## Table of density, mean nearest-neighbour distance and formation energy for crystals that contain germanium

For 12 crystals that contain germanium, the density, mean nearest-neighbour distance and formation energy were calculated with PET-OMat-S in UPET and collected in the table below. Unlike the other columns, the mean atomic mass was derived from the formula rather than calculated.

| crystal | structure | density (g/cm³) | mean nearest-neighbour distance (Å) | mean atomic mass (u) | formation energy (eV/atom) |
|---|---|---|---|---|---|
| Si6Ge2SnC3 | Cm | 3.9 | 2.06 | 39.0 | 0.35 |
| SiGePbC | P3m1 | 6.5 | 2.14 | 80.0 | 0.60 |
| FeGe | zinc blende | 5.3 | 2.36 | 64.2 | 0.76 |
| SiGe3 | P-3m1 | 4.5 | 2.44 | 61.5 | 0.02 |
| Pt5RuSi5Ge | Pm | 12.0 | 2.45 | 107.5 | -0.55 |
| SiGe5 | P2_1 | 5.1 | 2.48 | 65.2 | 0.16 |
| Fe2SiGe3 | Fmm2 | 7.1 | 2.50 | 59.6 | -0.08 |
| Pt2Ge | P-62m | 16.1 | 2.51 | 154.3 | -0.35 |
| PdPtGe2 | Pmn2_1 | 11.1 | 2.51 | 111.7 | -0.47 |
| NbCrGe | P-62m | 8.1 | 2.54 | 72.5 | -0.28 |
| Ti2Si3Ge | C2 | 4.8 | 2.57 | 42.1 | -0.50 |
| TiTaGe2 | Pmmm | 9.4 | 2.79 | 93.5 | -0.19 |

No crystal in the table exceeded TiTaGe2 in mean nearest-neighbour distance, which came to 2.79 Å, and none fell below Si6Ge2SnC3, at 2.06 Å. Crystals with a larger mean nearest-neighbour distance tended to have a lower formation energy. Compared with Pt5RuSi5Ge, TiTaGe2 had a larger mean nearest-neighbour distance, 2.79 Å against 2.45 Å, but a higher formation energy, -0.19 eV/atom against -0.55 eV/atom, contrary to the tendency. SiGe3 and Pt5RuSi5Ge had nearly the same mean nearest-neighbour distance, 2.44 Å and 2.45 Å, but clearly different values of formation energy, 0.02 eV/atom and -0.55 eV/atom.